## Computed band gaps of selected crystals of space group P-3m1

For this report I calculated the band gaps of 8 crystals of space group P-3m1, using PBE+D2 in Quantum ESPRESSO, and the results are gathered in the table below. Before these calculations, the structures were relaxed using a different method, rev-vdW-DF2. The column for mean atomic mass follows from the formula alone and did not need any calculation.

```
crystal,mean atomic mass (u),band gap (eV)
CdH2O2,29,1.66
NiH2O2,19,1.01
VTeSe,86,0.00
MnH2O2,18,0.56
BSbN2,40,1.53
BSbAs2,71,0.00
BSbP2,49,0.00
Mn2Sb2O5,48,0.00
```

On the whole, crystals with a larger band gap have a lower mean atomic mass, although the pattern is not perfect. One exception concerns CdH2O2 and MnH2O2. The band gap is larger for CdH2O2 (1.66 eV) than for MnH2O2 (0.56 eV), while the mean atomic mass of CdH2O2, at 29 u, is higher than that of MnH2O2, at 18 u. The mean band gap is 1.08 eV for the 3 crystals that contain hydrogen and 0.31 eV for all the others.